Change in volume per atom and maximum atomic spin moment of point defects in crystals that contain tantalum

This page collects the calculated change in volume per atom and maximum atomic spin moment of 10 point defects in crystals that contain tantalum, obtained with r2SCAN+D3(BJ) in the unnamed code.

| crystal | crystal structure | defect | change in volume (%) | max. spin moment of an atom (μB) |
|---|---|---|---|---|
| LiTaO3 | R3c | Sc-doped, cell of 70 atoms | 0.8 | 0.521 |
| Ta2VO6 | P4_2/mnm | S-doped, cell of 36 atoms | 2.8 | 2.249 |
| Ta2O5 | C2/c | 12.5% Ir | -0.8 | 0.892 |
| MgTa2O6 | Pmn2_1 | N-doped, cell of 36 atoms | 0.6 | 0.615 |
| K3TaO8 | I-42m | Ti-doped, cell of 48 atoms | -0.5 | 0.111 |
| Ba3SrTa2O9 | P6_3/m | Cl-doped, cell of 30 atoms | 2.6 | 0.180 |
| ScTaO4 | P2/c | 25% Hf | 1.6 | 0.160 |
| K2TaSbO6 | Fm-3m | N-doped, cell of 40 atoms | 0.7 | 0.592 |
| TaSe2 | P6_3/mmc | 25% V | -1.5 | 1.279 |
| Ba2LaTaO6 | R-3 | Ti-doped, cell of 40 atoms | -0.9 | 0.143 |

The change in volume per atom ranges from -1.5 % for TaSe2 with 25% V to 2.8 % for S-doped Ta2VO6. The change in volume per atom says little about the maximum atomic spin moment in this set of crystals.